Overview of the calculated densities of states near the Fermi level of crystals of space group R-3m

Listed below are the densities of states near the Fermi level of 10 crystals of space group R-3m, as calculated with rVV10 using Quantum ESPRESSO 7.5. The column for the mean atomic mass contains no calculated results, since this quantity is determined by the formula.

```
crystal      DOS within 0.2 eV of the Fermi level (states/eV per atom)  mean atomic mass (u)
Nb4Te3                                                             1.2                 107.8
ZrAg                                                               1.1                  99.5
Sc2GeTe2Se2                                                        0.8                  82.2
Y4Te3                                                              0.7                 105.5
Zr2HC                                                              0.5                  48.9
Hf2HC                                                              0.5                  92.5
Ga2GeTe2Se2                                                        0.5                  89.3
Al4Ni3Cu                                                           0.3                  43.4
AlCu                                                               0.3                  45.3
CaSi2                                                              0.2                  32.1
```

The density of states near the Fermi level is highest for Nb4Te3 (1.2 states/eV per atom) and lowest for CaSi2 (0.2 states/eV per atom). Where the density of states near the Fermi level is higher, the mean atomic mass is mostly higher too. This trend is not followed by Sc2GeTe2Se2 and Hf2HC. For Sc2GeTe2Se2, the density of states near the Fermi level is 0.8 states/eV per atom and the mean atomic mass is 82.2 u, while for Hf2HC they are 0.5 states/eV per atom and 92.5 u. Thus the density of states near the Fermi level of Sc2GeTe2Se2 is higher, but its mean atomic mass is lower. Averaged over the 4 crystals that contain tellurium, the density of states near the Fermi level is 0.8 states/eV per atom. For the other crystals, the average is 0.5 states/eV per atom.